**Mean nearest-neighbour distance and density across crystals that contain fluorine**

The table below lists the mean nearest-neighbour distance and density of 10 crystals that contain fluorine, calculated with SevenNet-l3i5 in SevenNet.

| crystal | structure | mean nearest-neighbour distance (Å) | density (g/cm³) |
|---|---|---|---|
| KAuF4 | I4/mcm | 2.1023 | 4.691 |
| Sr2MgZnF8 | P4/mmm | 2.3134 | 4.219 |
| NaZnCO3F | P-6m2 | 1.6580 | 3.375 |
| YHF2 | P4/mmm | 2.1626 | 2.583 |
| RbNaGeF6 | P3m1 | 2.0007 | 3.197 |
| PaNa3F8 | I4/mmm | 2.2811 | 4.463 |
| Tl3BiF6 | Fm-3m | 2.5404 | 6.627 |
| Rb2KScF6 | I4/m | 2.2745 | 3.208 |
| Rb2TiAgF6 | Fm-3m | 2.2742 | 4.107 |
| Sr4Cu4Se2SOF4 | I4mm | 2.3994 | 5.351 |

The largest mean nearest-neighbour distance in the table, 2.5404 Å, is found for Tl3BiF6. At the other end, NaZnCO3F has the smallest mean nearest-neighbour distance, 1.6580 Å. On the whole, the larger the mean nearest-neighbour distance, the higher the density. The trend has exceptions. YHF2 has a larger mean nearest-neighbour distance than NaZnCO3F (2.1626 Å against 1.6580 Å), yet its density, 2.583 g/cm³, is lower than that of NaZnCO3F, 3.375 g/cm³.